# Crystals that contain selenium: density and maximum zone-centre phonon frequency without LO shift

We calculated the density and maximum zone-centre phonon frequency without LO shift for 12 crystals that contain selenium, using GFN1-xTB in tblite 0.8.0, and collected the results in the table that follows.

| crystal | structure | density (g/cm³) | max. phonon at Γ, no LO shift (cm⁻¹) |
|---|---|---|---|
| NbMo3Se8 | Pmm2 | 7.3 | 290 |
| W2SeS3 | Pmm2 | 8.6 | 444 |
| ReW3Se6S2 | Pm | 9.7 | 412 |
| ZrTi3Se8 | P-4m2 | 5.2 | 332 |
| GaW4Se8 | F-43m | 9.2 | 306 |
| Mo6PbSe4S4 | P-1 | 6.5 | 346 |
| ZnW6SiSe6 | P-6 | 10.0 | 256 |
| TiMo3Se8 | Pmm2 | 6.7 | 285 |
| Mo6SbSe8 | R-3 | 7.0 | 289 |
| TaW3SeS7 | P3m1 | 8.4 | 449 |
| Ti3SeS2 | P-6m2 | 4.8 | 276 |
| TaWMo2Se8 | Cm | 8.6 | 298 |

- Sorting by maximum zone-centre phonon frequency without LO shift leaves the densities scattered, so for this set there is no clear link between them.
- If you split the table, the 6 crystals that contain tungsten come to a mean density of 9.1 g/cm³, and the rest to 6.2 g/cm³.
- If you run down the column, ZnW6SiSe6 has the highest density at 10.0 g/cm³, and Ti3SeS2 has the lowest at 4.8 g/cm³.

Some of these crystals exist only on paper, and calculations of this kind don't show whether all of them can be made.